## Computed net spin moments per atom for a set of crystals of three elements

This table gives calculated net spin moments per atom for 17 crystals of three elements. The method is LDA, and the program is SIESTA. Before these calculations, all structures were relaxed with a different method, PBE+D3(BJ). Mean atomic masses are given by the formula of each crystal and are not results of the calculations.

| crystal | structure | net moment per atom (μB) | mean atomic mass (u) |
|---|---|---|---|
| CrGeTe3 | R-3 | 0.60 | 101.49 |
| Co5SbO12 | C2/m | 0.16 | 33.80 |
| VSbTe4 | P-6m2 | 0.14 | 113.85 |
| VSnSe4 | P2/m | 0.10 | 80.92 |
| NbVS4 | P-6m2 | 0.09 | 45.35 |
| Zr3VS8 | P2/m | 0.08 | 48.42 |
| Hf3VS8 | P2/m | 0.08 | 70.24 |
| VMoS4 | P-3m1 | 0.07 | 45.86 |
| VSn3S8 | P2/m | 0.06 | 55.30 |
| VAlSe4 | P2/m | 0.04 | 65.63 |
| Ti3VS8 | P2/m | 0.03 | 37.59 |
| VW3S8 | P-6m2 | 0.00 | 71.58 |
| V2TeS3 | Imm2 | 0.00 | 54.28 |
| LiV2O5 | Pmmn | 0.00 | 23.60 |
| ReMo3S8 | P-6m2 | 0.00 | 60.88 |
| CuSnO2 | Imma | 0.00 | 53.56 |
| ReW3Se8 | P-6m2 | 0.00 | 114.12 |

For the net spin moment per atom, the mean is 0.25 μB over the 3 crystals that contain tellurium and 0.05 μB over all others. The net spin moment per atom does not follow the mean atomic mass in any clear way within this set.